# Comparing net spin moment per atom, mean nearest-neighbour distance and degree of spin polarisation near the Fermi level among crystals that contain titanium

The table below lists the calculated net spin moment per atom, mean nearest-neighbour distance and degree of spin polarisation near the Fermi level of 15 crystals that contain titanium, obtained with PBE in VASP. It is worth keeping in mind that such calculations say nothing about whether every one of these crystals can be made. Some are known only on paper.

| crystal | net moment per atom (μB) | mean nearest-neighbour distance (Å) | degree of spin polarisation (%) |
|---|---|---|---|
| Ti3Co3SiGe2 (P-6) | 0.1 | 2.4219 | 7 |
| Mg7Ti (Fm-3m) | 0.2 | 3.1404 | 41 |
| Ti3Al2Cu (P2/m) | 0.1 | 2.7132 | 9 |
| TiCu4W (F-43m) | 0.3 | 2.5566 | 5 |
| TiAl2Pt (Heusler) | 0.5 | 2.7022 | 64 |
| TiCr2Ge6 (C222) | 0.2 | 2.5919 | 10 |
| Sr2TiCrO6 (P4/mmm) | 0.2 | 2.0968 | 100 |
| TiTaPb2O6 (P4/mmm) | 0.1 | 2.1572 | 24 |
| Ti2CrCN2 (P3m1) | 0.3 | 2.0760 | 5 |
| TiTe (rock salt) | 0.7 | 2.8526 | 66 |
| TiCoNiCu (P4mm) | 0.1 | 2.4998 | 19 |
| NdTiSO2 (P4/mmm) | 0.7 | 2.2346 | 73 |
| Ti2NbPbO6 (R32) | 0.1 | 2.0063 | 28 |
| Ti4CuPd (P4/mmm) | 0.3 | 2.6053 | 3 |
| Ti2AlCo (P4/mmm) | 0.1 | 2.6338 | 10 |

At one end of the range sits Sr2TiCrO6, with a degree of spin polarisation near the Fermi level of 100 %. At the other end is Ti4CuPd, with 3 %. Within this table, the degree of spin polarisation near the Fermi level and the net spin moment per atom show no clear relation to each other. Splitting the table helps here: the 4 crystals that contain oxygen average 56 % in degree of spin polarisation near the Fermi level, the remaining ones 22 %.